# How crystals that contain manganese compare: effective hole mass and maximum atomic spin moment

We calculated the effective hole mass and maximum atomic spin moment of 13 crystals that contain manganese. The method was r2SCAN, and the program was the unnamed code. The results fill the table below.

| crystal | structure | hole mass (mₑ) | max. spin moment of an atom (μB) |
|---|---|---|---|
| LaMnBiO | P4/nmm | 0.346 | 4.173 |
| MnWO4 | P2/c | 1.045 | 4.286 |
| SrMnTeO6 | P312 | 2.807 | 2.636 |
| SrMnSeO6 | P312 | 2.556 | 2.591 |
| SrMnWO6 | P312 | 1.871 | 2.645 |
| MnO2 | P4_2nm | 1.724 | 2.386 |
| MnIn2F4 | I4/mmm | 1.202 | 4.219 |
| MnCd3Te4 | P-43m | 0.215 | 4.531 |
| MnPb3Te2Se2 | Pm | 0.235 | 4.383 |
| MnCd3Te4 | Pmm2 | 0.297 | 4.394 |
| MnCr2S4 | spinel | 1.011 | 4.154 |
| MgMnCu4Si2S8 | Pm | 0.792 | 4.325 |
| SrMnF6 | R-3m | 4.260 | 2.565 |

In most cases, the crystal with the larger maximum atomic spin moment has the smaller effective hole mass. Not every crystal fits. SrMnTeO6 has a larger maximum atomic spin moment than MnO2, 2.636 μB against 2.386 μB. Yet its effective hole mass is larger, 2.807 mₑ against 1.724 mₑ. On average, the effective hole mass is 2.873 mₑ for the 4 crystals that contain strontium, and 0.763 mₑ for the others. SrMnSeO6 and SrMnF6 nearly match in maximum atomic spin moment (2.591 μB and 2.565 μB). Their effective hole mass values, 2.556 mₑ and 4.260 mₑ, are far apart.